# Results for crystals of space group C2/m: minimum direct gaps

Below you find the minimum direct gaps for 7 crystals of space group C2/m. The numbers are calculated values. We used rev-vdW-DF2 in VASP 6.6.1. Before these calculations, the structures had been relaxed with r2SCAN. The column for mean atomic mass needs no calculation. The formula gives it directly.

| crystal | mean atomic mass (u) | minimum direct gap (eV) |
|---|---|---|
| SiGe4 | 64 | 0.512 |
| ZnGe2O3 | 43 | 2.182 |
| Pb8TeSe7 | 146 | 0.306 |
| Si3Sn | 51 | 0.340 |
| Lu2ScAlO6 | 52 | 3.873 |
| Sc2O3 | 28 | 3.943 |
| ZnSn2O3 | 58 | 1.699 |

The minimum direct gap and the mean atomic mass mostly move in opposite directions here. Where the minimum direct gap is larger, the mean atomic mass is usually lower. Compare ZnSn2O3 with Si3Sn. The minimum direct gap is 1.699 eV for ZnSn2O3 and 0.340 eV for Si3Sn. By the tendency, you would expect the opposite of what we find: the mean atomic mass of ZnSn2O3 is higher, 58 u against 51 u. The largest minimum direct gap belongs to Sc2O3 (3.943 eV). The smallest minimum direct gap belongs to Pb8TeSe7 (0.306 eV).